## Overview of crystals that contain phosphorus with calculated volume per atom, shear modulus and maximum zone-centre phonon frequency without LO shift

The table lists the volume per atom, shear modulus and maximum zone-centre phonon frequency without LO shift of 19 crystals that contain phosphorus, calculated with PET-OMat-S+D3(BJ) in UPET.

| crystal | volume per atom (Å³) | shear modulus (GPa) | max. phonon at Γ, no LO shift (cm⁻¹) |
|---|---|---|---|
| In2B3PN4 (Imm2) | 10.37 | 89 | 909.19 |
| NbAsP (C2/m) | 16.91 | 79 | 367.28 |
| Hf3Si3P8 (C2) | 19.26 | 37 | 438.32 |
| Ga5AsP4 (Imm2) | 20.69 | 48 | 383.73 |
| Al2Ga2InP5 (R3m) | 21.22 | 43 | 469.29 |
| Ga2AsP (P-4m2) | 21.51 | 44 | 346.53 |
| Al4SbAsP2 (Pm) | 22.92 | 36 | 422.85 |
| Al3In3As2P4 (Cm) | 23.58 | 35 | 435.27 |
| AlGaSbP (Pmm2) | 24.31 | 36 | 404.26 |
| CsInP2S6 (Imm2) | 26.57 | 8 | 626.14 |
| RbCdP (P4/nmm) | 26.76 | 17 | 250.58 |
| BiPTe2Se (R3m) | 27.24 | 23 | 292.07 |
| GaIn4Sb2P3 (Cm) | 27.73 | 26 | 333.31 |
| In4As3P (R3m) | 27.81 | 27 | 305.78 |
| In5As4P (Cm) | 27.95 | 26 | 304.59 |
| In2PBr (Pmn2_1) | 28.92 | 11 | 273.37 |
| In7Sb3As3P (P1) | 30.71 | 23 | 297.90 |
| Cd2PI (R3m) | 31.20 | 8 | 304.91 |
| Cd4PTe2Br (Pmm2) | 32.21 | 10 | 327.83 |

In2B3PN4 marks the lower end of the volume per atom values with 10.37 Å³, and Cd4PTe2Br the upper end with 32.21 Å³. In general, the shear modulus falls as the volume per atom rises, although not in every case.

Counter to this tendency, the shear modulus of In5As4P (26 GPa) is higher than that of CsInP2S6 (8 GPa), even though the volume per atom of In5As4P is larger (27.95 Å³ vs 26.57 Å³). In4As3P and RbCdP also depart from the tendency: In4As3P has the larger volume per atom (27.81 Å³ against 26.76 Å³), yet its shear modulus is higher (27 GPa against 17 GPa). For the 3 crystals that contain cadmium, the mean volume per atom comes to 30.06 Å³. The remaining crystals average 23.61 Å³.